**Computed distance to the site's neighbours and maximum gap near the Fermi level for point defects in crystals that contain tellurium**

Listed below are 11 point defects in crystals that contain tellurium together with their distance to the site's neighbours and maximum gap near the Fermi level. These values were obtained from calculations with r2SCAN performed in the unnamed code.

| crystal | crystal structure | defect | mean distance to neighbours (Å) | max. gap near the Fermi level (eV) |
|---|---|---|---|---|
| MgZn2Te2Se | Cm | 16.7% Cl | 2.82 | 1.51 |
| InCuTe2 | I-42d | Al-doped, cell of 32 atoms | 2.67 | 0.55 |
| Sn3TeSe8 | – | Bi-doped, sheet, cell of 36 atoms | 2.94 | 0.55 |
| GaAgTe2 | I-42d | 25% As | 2.48 | 0.61 |
| AlCd2AgTe4 | Amm2 | 12.5% Fe | 2.68 | 0.41 |
| CdTe | P3_121 | Zn-doped, cell of 24 atoms | 2.72 | 0.62 |
| Ge2SnTe2Se | Cm | Au-doped, cell of 24 atoms | 3.04 | 0.57 |
| SiTe2 | – | Sb-doped, sheet, cell of 24 atoms | 2.89 | 1.06 |
| ZnTe | zinc blende | 3.7% Cl | 2.66 | 1.47 |
| Zn2TeSe | P-4m2 | S-doped, cell of 32 atoms | 2.37 | 1.51 |
| MgZnCdTe3 | P3m1 | I-doped, cell of 36 atoms | 3.04 | 1.43 |

Ordering the crystals by distance to the site's neighbours did not bring their maximum gap near the Fermi level into any evident pattern.